Here we give calculated change in volume per atom and distance to the site's neighbours for 12 iron-doped crystals. All values come from MACE-MPA-0 runs in MACE.

| crystal | crystal structure | defect | change in volume (%) | mean distance to neighbours (Å) |
|---|---|---|---|---|
| InAs | zinc blende | Fe-doped, cell of 32 atoms | -1.992 | 2.466 |
| PtS | P4_2/mmc | Fe-doped, cell of 32 atoms | -0.706 | 2.300 |
| Al3Cu2Ru | Pmma | Fe-doped, cell of 24 atoms | -0.191 | 2.743 |
| MnGa4 | Im-3m | Fe-doped, cell of 30 atoms | -1.157 | 2.419 |
| CoNiPt2Si4 | Pm | Fe-doped, cell of 32 atoms | -0.085 | 2.524 |
| Co2AuSn | Pmmm | Fe-doped, +1% biaxial strain in the (100) plane, cell of 32 atoms | 0.314 | 2.759 |
| PtSnSe4 | Imma | Fe-doped, cell of 24 atoms | -1.031 | 2.398 |
| MgSbF5 | P2_1/c | Fe-doped, cell of 28 atoms | 1.526 | 2.124 |
| Cu2ZnSnS4 | I-42m | Fe-doped, cell of 32 atoms | -2.214 | 2.273 |
| AlGa2In3N6 | P3m1 | Fe-doped, cell of 36 atoms | 0.412 | 2.045 |
| AuPt3 | Cu3Au type | Fe-doped, cell of 32 atoms | -0.885 | 2.771 |
| MoP | WC type | Fe-doped, cell of 36 atoms | -0.447 | 2.403 |

Of all entries, Fe-doped MgSbF5 has the largest change in volume per atom, at 1.526 %, and Fe-doped Cu2ZnSnS4 the smallest, at -2.214 %. For these crystals, knowing the change in volume per atom says little about the distance to the site's neighbours.